The minimum direct gap, formation energy and mean nearest-neighbour distance of 10 crystals of space group Pm are listed in the table below. All values were calculated at the rVV10 level with the unnamed code. These calculations do not reveal whether each of the crystals can be produced. Several of them have so far been described only on paper.

```
crystal       minimum direct gap (eV)  formation energy (eV/atom)  mean nearest-neighbour distance (Å)
Sn2Pb6Te3Se5                      0.2                     -0.4743                                3.080
Pb4Te2SeS                         0.6                     -0.4706                                3.008
Sn4Te2SeS                         0.8                     -0.3826                                2.812
Ge2Pb2TeSe2S                      0.5                     -0.3309                                2.744
W4Te7Se                           0.8                     -0.0241                                2.720
Ge2Sn2Se3S                        0.9                     -0.3972                                2.644
Ge4Te2SeS                         0.7                     -0.1837                                2.611
CdSn5O6                           1.4                     -1.2617                                2.163
WMoO6                             2.4                     -2.1759                                1.791
Cu2C2SN2O                         2.3                     -0.1038                                1.421
```

Of all entries, WMoO6 shows the largest minimum direct gap (2.4 eV) and Sn2Pb6Te3Se5 the smallest (0.2 eV). A tendency for the minimum direct gap to be smaller in crystals whose mean nearest-neighbour distance is larger can be seen in the table. Contrary to this tendency, Sn4Te2SeS has a larger mean nearest-neighbour distance than Ge4Te2SeS (2.812 Å against 2.611 Å), while its minimum direct gap is larger (0.8 eV against 0.7 eV). The 7 crystals that contain selenium have a mean minimum direct gap of 0.6 eV, compared with 2.0 eV for the others. Down the group, the minimum direct gap varies without a consistent direction: Ge4Te2SeS 0.7 eV, Sn4Te2SeS 0.8 eV, Pb4Te2SeS 0.6 eV.